## Crystals that contain sulfur: computed band gaps

Using GPAW 26.7.0 at the PBE level, we obtain the band gaps of 10 crystals that contain sulfur, listed in the table. The crystal structures stem from an earlier relaxation with r2SCAN. The mean atomic mass does not come from the calculations. It follows from the formula.

| crystal | mean atomic mass (u) | band gap (eV) |
|---|---|---|
| K2S (antifluorite) | 36.8 | 2.20 |
| Sn2TeS3 (C2) | 76.9 | 1.47 |
| Be3CdTe2S2 (Cmm2) | 57.3 | 1.24 |
| Zn3CdTe2S2 (Cmm2) | 78.5 | 0.73 |
| PtS (P4_2/mmc) | 113.6 | 0.38 |
| CdHgS2 (Pmn2_1) | 94.3 | 0.28 |
| ZrHfTi2S8 (C222) | 51.8 | 0.00 |
| SnPbTeS (Pmm2) | 121.4 | 0.00 |
| Al2Cu3S6 (R3) | 39.7 | 0.00 |
| GaInS3 (P6_3/mmc) | 56.1 | 0.00 |

We find no clear connection between the band gap and the mean atomic mass here. Band gaps calculated with PBE are usually smaller than measured gaps.